This table lists 16 crystals of space group R3m that contain sulfur. For each one it gives the mean nearest-neighbour distance, formation energy, band gap and density. All values were calculated with WC in SIESTA.

| crystal | mean nearest-neighbour distance (Å) | formation energy (eV/atom) | band gap (eV) | density (g/cm³) |
|---|---|---|---|---|
| Ge4SnTe4S | 2.8430 | -0.1882 | 0.50 | 5.938 |
| Co3Ge2SeS | 2.2763 | -0.2132 | 0.00 | 7.332 |
| Cd2Hg5S7 | 2.5532 | -0.3757 | 0.00 | 6.692 |
| InAgSeS | 2.7230 | -0.3896 | 0.00 | 6.657 |
| Zn2TeS | 2.4207 | -0.4314 | 0.30 | 4.995 |
| CuInS2 | 2.3420 | -0.4555 | 0.00 | 4.775 |
| Cd3Hg2SeS4 | 2.5572 | -0.4815 | 0.00 | 6.001 |
| ZnPbSeS | 2.5132 | -0.4878 | 0.39 | 5.939 |
| Be3Hg2SeS4 | 2.2385 | -0.5386 | 0.00 | 5.614 |
| Zn3Cd2Se2S3 | 2.4188 | -0.6337 | 0.82 | 4.851 |
| CdZnS2 | 2.3857 | -0.7128 | 1.41 | 4.525 |
| Zn3CdSeS3 | 2.3642 | -0.7707 | 1.61 | 4.746 |
| Mg2Zn3Se2S3 | 2.4000 | -0.9423 | 1.91 | 3.702 |
| Mg3Hg2SeS4 | 2.5139 | -0.9553 | 0.34 | 4.521 |
| MgCdS2 | 2.4848 | -1.0441 | 1.92 | 3.458 |
| Mg3CdSeS3 | 2.4897 | -1.2461 | 2.40 | 3.085 |

Put the band gap next to the density. Mostly, when one goes up, the other goes down. But look at ZnPbSeS and CuInS2. ZnPbSeS has the larger band gap, 0.39 eV against 0.00 eV. Yet its density is higher: 5.939 g/cm³ against 4.775 g/cm³. Mean band gap: 1.64 eV for the 4 crystals that contain magnesium, 0.42 eV for the others.